Using SCAN as implemented in VASP, we obtain the densities of states near the Fermi level of 9 crystals of space group P3m1 that contain carbon, shown in the table. The structures come from a prior relaxation with r2SCAN. The mean atomic mass follows from the formula alone and is not a result of the calculations.

\begin{tabular}{lrr}
\hline
crystal & DOS within 0.2 eV of the Fermi level (states/eV per atom) & mean atomic mass (u) \\
\hline
NbWMoC3 & 0.406 & 68 \\
ZrNb3Al2C2 & 0.371 & 56 \\
MgAl2GeC & 0.134 & 33 \\
Ge2Sn5C3 & 0.161 & 77 \\
WMoSi2C4 & 0.414 & 48 \\
GeSn3C2 & 0.172 & 75 \\
Si5Ge2C3 & 0.157 & 32 \\
Ti2NbSiC4 & 0.440 & 33 \\
Si4GeSnC4 & 0.089 & 35 \\
\hline
\end{tabular}

We find no clear connection between the density of states near the Fermi level and the mean atomic mass of these crystals. The highest density of states near the Fermi level belongs to Ti2NbSiC4, with 0.440 states/eV per atom. At the other end, the density of states near the Fermi level of Si4GeSnC4 is lowest, with 0.089 states/eV per atom.

NbWMoC3 and WMoSi2C4 have nearly the same density of states near the Fermi level (0.406 states/eV per atom and 0.414 states/eV per atom), but their mean atomic mass differs clearly (68 u against 48 u). The 5 crystals that contain germanium have a mean density of states near the Fermi level of 0.143 states/eV per atom, and the others one of 0.408 states/eV per atom.